# Computed density and volume per atom for crystals of space group Amm2 that contain arsenic

Calculations with PET-OMat-S in UPET have now been completed for 15 crystals of space group Amm2 that contain arsenic, and the table presents the resulting density and volume per atom. The mean atomic mass is included for reference. It is obtained from the formula and does not depend on the calculations.

<table>
<tr><th>crystal</th><th>mean atomic mass (u)</th><th>density (g/cm³)</th><th>volume per atom (Å³)</th></tr>
<tr><td>In4As3P</td><td>89</td><td>5.147</td><td>28.8</td></tr>
<tr><td>Al3GaSb3As</td><td>74</td><td>4.288</td><td>28.6</td></tr>
<tr><td>In8As5P3</td><td>87</td><td>5.064</td><td>28.4</td></tr>
<tr><td>Al8Sb6AsP</td><td>66</td><td>3.903</td><td>28.0</td></tr>
<tr><td>Al2In2As3P</td><td>67</td><td>4.375</td><td>25.6</td></tr>
<tr><td>Al2Ga2SbAs3</td><td>67</td><td>4.438</td><td>25.3</td></tr>
<tr><td>Ga3AlAs4</td><td>67</td><td>4.684</td><td>23.7</td></tr>
<tr><td>Ga4As3P</td><td>67</td><td>4.813</td><td>23.1</td></tr>
<tr><td>Al4As3P</td><td>45</td><td>3.304</td><td>22.8</td></tr>
<tr><td>Au4SiPbAs2P2</td><td>123</td><td>9.545</td><td>21.5</td></tr>
<tr><td>GaIn3AsN3</td><td>66</td><td>6.185</td><td>17.8</td></tr>
<tr><td>Al2B2AsP3</td><td>30</td><td>3.036</td><td>16.6</td></tr>
<tr><td>V2AsP</td><td>52</td><td>6.007</td><td>14.4</td></tr>
<tr><td>Ni2AsP</td><td>56</td><td>6.883</td><td>13.5</td></tr>
<tr><td>B4AsP2N</td><td>24</td><td>3.713</td><td>10.9</td></tr>
</table>

Among all entries, the volume per atom is largest for In4As3P, with 28.8 Å³, and smallest for B4AsP2N, with 10.9 Å³. Crystals with a higher mean atomic mass tend to have a larger volume per atom as well, although the relation is not strict. Au4SiPbAs2P2 and Al8Sb6AsP form an exception: the higher mean atomic mass belongs to Au4SiPbAs2P2 (123 u, compared with 66 u), whereas its volume per atom (21.5 Å³) is smaller than that of Al8Sb6AsP (28.0 Å³). For the 3 entries that contain antimony, the mean volume per atom amounts to 27.3 Å³, as against 20.6 Å³ for the remainder. Although the mean atomic mass of Al2Ga2SbAs3 (67 u) is close to that of GaIn3AsN3 (66 u), their volumes per atom differ markedly, at 25.3 Å³ and 17.8 Å³.